### Table of band gaps for crystals that contain selenium

This file holds band gaps for 6 crystals that contain selenium. The values come from PBE+D4 calculations run in CP2K. The structures used here come from an earlier relaxation with r2SCAN+D3(BJ). The column for mean atomic mass is taken from the formula. No calculation was needed for it.

| crystal | mean atomic mass (u) | band gap (eV) |
|---|---|---|
| Al7GaTe3Se3S2 (Pm) | 58.9 | 1.06 |
| Al8Te3Se3S2 (Pm) | 56.2 | 0.97 |
| Ga4Te3Se (P3m1) | 92.6 | 0.41 |
| Al5Ga3Te3Se3S2 (Pm) | 64.2 | 0.99 |
| GaAuSeS (Cm) | 94.4 | 0.00 |
| Al2Ga6Te3Se3S2 (Pm) | 72.3 | 0.88 |

The band gap is largest for Al7GaTe3Se3S2 and smallest for GaAuSeS. The values are 1.06 eV and 0.00 eV. The table shows a trend. Where the mean atomic mass is higher, the band gap is mostly smaller. Al7GaTe3Se3S2 is an exception. Its mean atomic mass is higher than that of Al8Te3Se3S2 (58.9 u against 56.2 u). Yet its band gap is larger: 1.06 eV against 0.97 eV. Expect the PBE+D4 band gaps to be smaller than measured values in most cases.